The table lists effective hole mass, band gap and effective electron mass for 7 crystals that contain nitrogen. I calculated every value with SCAN, running VASP. For the geometries, I used structures relaxed with PBEsol.

\begin{tabular}{lrrrr}
\hline
crystal & structure & hole mass (mₑ) & band gap (eV) & electron mass (mₑ) \\
\hline
Al2InB3N6 & P3m1 & 1.116 & 0.93 & 0.922 \\
YScGaN3 & P3m1 & 0.665 & 1.20 & 0.379 \\
YInN2 & R-3m & 0.630 & 2.12 & 0.204 \\
Li6AsN & P-6m2 & 0.481 & 0.66 & 0.312 \\
Zr3Sn3N8 & R-3m & 0.449 & 0.42 & 0.168 \\
YScN2 & R-3m & 0.368 & 0.37 & 0.211 \\
Y2Sc3N5 & R-3m & 0.362 & 0.33 & 0.212 \\
\hline
\end{tabular}

YInN2 has the largest band gap in the table, at 2.12 eV, and Y2Sc3N5 the smallest, at 0.33 eV. There is a tendency for a larger band gap to come with a larger effective hole mass. YInN2 and Al2InB3N6 go the other way. The band gap is 2.12 eV for YInN2 and 0.93 eV for Al2InB3N6, so larger for YInN2, but the effective hole mass of YInN2 is smaller, 0.630 mₑ against 1.116 mₑ.